# Computed values of effective hole mass and minimum direct gap for crystals of three elements

For 13 crystals of three elements, the effective hole mass and minimum direct gap were computed at the LAK level with VASP. The results are collected in the table.

```
crystal          structure  hole mass (mₑ)  minimum direct gap (eV)
In5AsP4              I-4m2            0.19                     1.07
Al2InAs3              P3m1            0.24                     1.55
KPbCl3    cubic perovskite            0.25                     2.86
MgZnTe2                R3m            0.32                     1.94
ZnPbS2                R-3m            0.41                     1.76
Al2BN3                P3m1            0.79                     5.25
CsCaH3    cubic perovskite            0.96                     3.80
ScSbO4                Cmmm            1.73                     2.48
Ce2HfO6              P-3m1            1.97                     1.84
ZrHf3O8               C2/m            2.00                     4.28
WPb2O5                C2/m            2.03                     3.59
Sr3P2O8               R-3m            2.15                     6.61
TiSi2O6                 C2            2.78                     4.88
```

The effective hole mass is mostly larger where the minimum direct gap is larger. An exception is formed by Al2BN3 and WPb2O5: the minimum direct gap of Al2BN3 (5.25 eV) is larger than that of WPb2O5 (3.59 eV), yet its effective hole mass (0.79 mₑ) is smaller than that of WPb2O5 (2.03 mₑ). A further exception is given by KPbCl3 and Ce2HfO6. The minimum direct gap of KPbCl3 (2.86 eV) is larger than that of Ce2HfO6 (1.84 eV), yet the effective hole mass of KPbCl3 (0.25 mₑ) is smaller than that of Ce2HfO6 (1.97 mₑ). Among the crystals listed, Sr3P2O8 has the largest minimum direct gap, at 6.61 eV, and In5AsP4 the smallest, at 1.07 eV.